### Table of ionisation energy and minimum direct gap for sheets that contain hafnium

We ran r2SCAN+D3(BJ) calculations in VASP 6.6.1 for 11 sheets that contain hafnium. The table shows the resulting ionisation energy and minimum direct gap.

```
crystal             form  ionisation energy (eV)  minimum direct gap (eV)
Hf4TiSe10       2 layers                   5.751                    0.395
Zr2HfTiSe8      2 layers                   5.763                    0.386
HfTiSe2S2       3 layers                   5.873                    0.332
HfS2            4 layers                   6.675                    2.274
ZrHf2Te2S4      2 layers                   5.777                    1.206
ZrHf2Se2S4      2 layers                   6.289                    1.250
Zr2Hf3S10       2 layers                   6.712                    1.494
ZrHf2TiS8       2 layers                   6.561                    0.950
HfTeSe      single layer                   4.933                    0.993
ZrHf3Se8    single layer                   5.916                    0.935
HfSnS4      single layer                   6.909                    1.431
```

Of all crystals in the table, HfS2 has the largest minimum direct gap (2.274 eV). HfTiSe2S2 has the smallest minimum direct gap (0.332 eV). Compare the minimum direct gap and ionisation energy columns. Mostly, where the minimum direct gap is larger, the ionisation energy is higher too. Compare HfTeSe (minimum direct gap 0.993 eV, ionisation energy 4.933 eV) with HfTiSe2S2 (minimum direct gap 0.332 eV, ionisation energy 5.873 eV). HfTeSe has the larger minimum direct gap, yet the lower ionisation energy. Split the table into two groups. The 4 crystals that contain titanium have a mean minimum direct gap of 0.516 eV. The rest have a mean of 1.369 eV.